Calculations with PBE in the unnamed plane-wave code gave the surface energy and density of states near the Fermi level shown here. The set covers 18 films that contain copper.

```
crystal           crystal structure    film  surface energy (J/m²)  DOS within 0.2 eV of the Fermi level (states/eV per atom)
Cu5Au(001)                     P2/m  19.3 Å                  1.422                                                       0.29
Ca3Cu2Cl2O4(101)             I4/mmm   3.8 Å                  0.690                                                       0.32
AlCu3(110)                    Fm-3m   6.2 Å                  1.357                                                       0.32
Al4Cu3(100)                    C2/m   4.3 Å                  1.023                                                       0.36
CuAuSn4Bi4(100)                  C2  13.2 Å                  0.335                                                       0.45
ZnCu2PbS4(100)                  I-4   8.3 Å                  0.350                                                       0.49
CuPt(11-20)                    R-3m   9.6 Å                  1.862                                                       0.59
Al2Ni3Cu3(11-20)               R-3m   8.1 Å                  1.627                                                       0.60
Ni3CuSn2(11-20)               P-6m2   8.6 Å                  0.759                                                       0.61
CuO(101)                   P4_2/mmc  10.2 Å                  0.594                                                       0.62
Cu3Se2(100)                 P-42_1m   9.6 Å                  0.886                                                       0.73
CoCu2O3(100)                   Pmmn   7.6 Å                  0.536                                                       0.74
BaCu(10-10)                P6_3/mmc  11.6 Å                  0.567                                                       0.79
MnCuAs(010)                    Pnma   3.7 Å                  0.822                                                       0.80
TiCu(101)                    P4/nmm  13.8 Å                  2.150                                                       0.82
AlNiCu(010)                      Cm   4.1 Å                  1.767                                                       0.83
LiZrNbCu(010)                  Pmm2  15.2 Å                  1.336                                                       0.92
CoCu(100)                      C2/m   4.1 Å                  1.691                                                       0.96
```

No clear trend links the density of states near the Fermi level to the surface energy here. Of all entries, TiCu(101) shows the highest surface energy, 2.150 J/m². At the other end is CuAuSn4Bi4(100), with 0.335 J/m². Among the 3 crystals that contain oxygen, the mean surface energy is 0.607 J/m². Among the others it is 1.197 J/m².